Lattice parameter a and density of states near the Fermi level of crystals of space group Imm2 that contain carbon from calculation

Using VASP with r2SCAN+rVV10, we calculated the lattice parameter a and density of states near the Fermi level of 6 crystals of space group Imm2 that contain carbon, and the results are collected in the table. Unlike the other columns, the mean atomic mass comes directly from the formula, not from calculation.

| crystal | a (Å) | DOS within 0.2 eV of the Fermi level (states/eV per atom) | mean atomic mass (u) |
|---|---|---|---|
| SiSn8C | 4.298 | 0.2 | 99 |
| Ge3C | 3.568 | 0.1 | 57 |
| Si4Ge2PbC3 | 3.152 | 0.1 | 50 |
| HfSi4Ge2C3 | 3.141 | 0.2 | 47 |
| Si4Ge2SnC3 | 3.116 | 0.1 | 41 |
| SnC3 | 2.758 | 0.2 | 39 |

Values of lattice parameter a range from 2.758 Å for SnC3 up to 4.298 Å for SiSn8C. Ranks in lattice parameter a and in mean atomic mass agree for every entry.